Table of ionisation energy, band gap and electron affinity for 12 sheets that contain molybdenum. The calculations were done in GPAW 26.7.0 with HSE06@PBE. The structures used here were relaxed with PBE+D3(BJ) first.

```
crystal	form	ionisation energy (eV)	band gap (eV)	electron affinity (eV)
W2MoS6	single layer	5.96	2.4	3.5
WMoO4	single layer	6.91	1.9	5.0
MoTeS	4 layers	5.31	0.5	4.8
ZrMo2O8	2 layers	10.00	5.0	5.0
WMo2Se2S4	single layer	5.75	2.3	3.5
WMo2Se4S2	single layer	5.52	2.2	3.3
MoS2	2 layers	5.62	1.8	3.9
MoSe2	2 layers	5.21	1.6	3.6
Ta2Mo2O11	single layer	9.79	4.5	5.3
WMo3S8	single layer	6.05	2.4	3.6
W2MoSe2S4	single layer	5.70	2.3	3.4
CdMoTeO6	2 layers	8.95	4.5	4.4
```

There is a general tendency for a higher ionisation energy to come with a larger band gap. WMoO4 and WMo2Se2S4 don't fit this. The ionisation energy of WMoO4 is higher (6.91 eV vs. 5.75 eV), but its band gap of 1.9 eV is smaller than the 2.3 eV of WMo2Se2S4. The band gap of ZrMo2O8 is largest in the table at 5.0 eV, while that of MoTeS is smallest at 0.5 eV.